## Calculated volume per atom, product of resistivity and mean free path and density of crystals that contain gallium

VASP 6.6.1 calculations with PBE provided the volume per atom, product of resistivity and mean free path and density of the 8 crystals that contain gallium in the table. Unlike the other columns, the mean atomic mass is obtained directly from the formula and not from the calculations.

```
crystal             volume per atom (Å³)  resistivity × mean free path (×10⁻¹⁶ Ω m²)  density (g/cm³)  mean atomic mass (u)
Ga3AsN2 (P3m1)                     15.31                                       44.87            5.643                    52
TiGa (P4/mmm)                      15.77                                        9.64            6.191                    59
BaGa2B2 (I4/mmm)                   17.55                                       15.39            5.647                    60
ScGa3 (Cu3Au type)                 17.53                                        8.82            6.019                    64
Ga3CoCu (P3m1)                     14.59                                       15.88            7.549                    66
LaAl2Ga2 (P-3m1)                   23.18                                       15.91            4.762                    66
GaRu (CsCl type)                   13.89                                        5.82           10.207                    85
GaAg2Pt (F-43m)                    16.50                                        8.84           12.088                   120
```

- Of the crystals listed, Ga3AsN2 has the largest product of resistivity and mean free path (44.87 ×10⁻¹⁶ Ω m²) and GaRu the smallest (5.82 ×10⁻¹⁶ Ω m²).
- A higher density tends to accompany a smaller product of resistivity and mean free path, though not in every case.
- Ga3CoCu and ScGa3 are one exception. Ga3CoCu has the higher density of the two, 7.549 g/cm³ compared with 6.019 g/cm³, while its product of resistivity and mean free path, 15.88 ×10⁻¹⁶ Ω m², is larger than that of ScGa3, 8.82 ×10⁻¹⁶ Ω m².
- Although their density is almost equal, 5.643 g/cm³ for Ga3AsN2 and 5.647 g/cm³ for BaGa2B2, the two differ clearly in product of resistivity and mean free path: 44.87 ×10⁻¹⁶ Ω m² against 15.39 ×10⁻¹⁶ Ω m².